For 13 crystals of space group Pm, we calculated the effective hole mass, electronic permittivity and maximum zone-centre phonon frequency without LO shift with PBEsol, using the unnamed code. The results are collected in the table below.

```
crystal     hole mass (mₑ)  electronic relative permittivity  max. phonon at Γ, no LO shift (cm⁻¹)
Si5GeN8                1.1                             4.442                               1031.58
Si7SnC8                0.7                             7.566                                909.03
In4SeS3                0.3                            11.345                                307.58
MgZnCd2S4              0.5                             5.567                                333.96
HfSi4GeN8              1.2                             5.018                               1060.45
ZrSi4GeN8              1.3                             5.152                               1057.25
Ga7BN8                 0.5                             5.870                                784.56
Zn4SeS3                0.4                             6.331                                333.03
Al2GaInN4              0.6                             5.651                                719.29
Si4GeSnN8              1.2                             4.775                               1055.82
ZrSi3Ge2N8             1.3                             5.332                               1048.52
GaAl3N4                0.7                             4.861                                724.90
YAl2GaN4               2.3                             5.829                                732.14
```

Crystals with a larger effective hole mass tend to have a higher maximum zone-centre phonon frequency without LO shift as well, though not necessarily without exceptions. YAl2GaN4 and HfSi4GeN8 run against this pattern. YAl2GaN4 has the larger effective hole mass (2.3 mₑ vs. 1.2 mₑ), and still its maximum zone-centre phonon frequency without LO shift, 732.14 cm⁻¹, is lower than the 1060.45 cm⁻¹ found for HfSi4GeN8.